LAK calculations in VASP supplied the band gaps of the 11 crystals of space group I4/mcm in the following table. Before these calculations, all structures were relaxed with r2SCAN. Unlike the other quantities, the mean atomic mass requires no calculation beyond the formula.

```
crystal  mean atomic mass (u)  band gap (eV)
GaPt3                  163.74           0.00
In2Ag                  112.50           0.00
Cr5SiB2                 38.71           0.00
SrTiO3                  36.70           2.51
KN3                     20.28           0.00
InSe                    96.90           0.49
SrHfO3                  62.82           4.89
CuAgI2                 106.30           0.62
SrZrO3                  45.37           4.37
HfPbO3                  86.74           2.89
V5SiB2                  38.05           0.00
```

Replacing one element by the next member down its group raises the band gap each time (SrTiO3 2.51 eV, SrZrO3 4.37 eV, SrHfO3 4.89 eV). The band gap and the mean atomic mass show no evident connection here.